This entry collects densities of 8 crystals that contain mercury. We calculated everything with r2SCAN, using VASP 6.6.1. Mean atomic mass is worked out from the formula, not computed in the runs.

<table>
<tr><th>crystal</th><th>structure</th><th>density (g/cm³)</th><th>mean atomic mass (u)</th></tr>
<tr><td>NaSrInHg</td><td>P4/nmm</td><td>6.0</td><td>106.5</td></tr>
<tr><td>HgBi3</td><td>I4/mmm</td><td>11.5</td><td>206.9</td></tr>
<tr><td>ZnHg3Te4</td><td>Amm2</td><td>7.2</td><td>147.2</td></tr>
<tr><td>Zn2HgS3</td><td>Imm2</td><td>5.5</td><td>71.3</td></tr>
<tr><td>Ba2HgB2O6</td><td>R-3m</td><td>6.3</td><td>53.9</td></tr>
<tr><td>CdHgTeS</td><td>Pmm2</td><td>6.5</td><td>118.2</td></tr>
<tr><td>MgCd2HgTe4</td><td>Cm</td><td>5.7</td><td>120.0</td></tr>
<tr><td>ZnHgSb</td><td>P4/nmm</td><td>8.3</td><td>129.2</td></tr>
</table>

HgBi3 comes out with the highest density, 11.5 g/cm³. The lowest density belongs to Zn2HgS3, at 5.5 g/cm³. On the whole, crystals with a higher density also have a higher mean atomic mass, though not every pair follows this. Ba2HgB2O6 and MgCd2HgTe4 don't fit this. The density of Ba2HgB2O6 is higher (6.3 g/cm³ vs. 5.7 g/cm³), but its mean atomic mass of 53.9 u is lower than the 120.0 u of MgCd2HgTe4. Why is MgCd2HgTe4 less dense than Ba2HgB2O6 when its atoms are heavier? They take up more space, 34.97 Å³ per atom against 14.11 Å³, and density is simply mean atomic mass divided by volume per atom.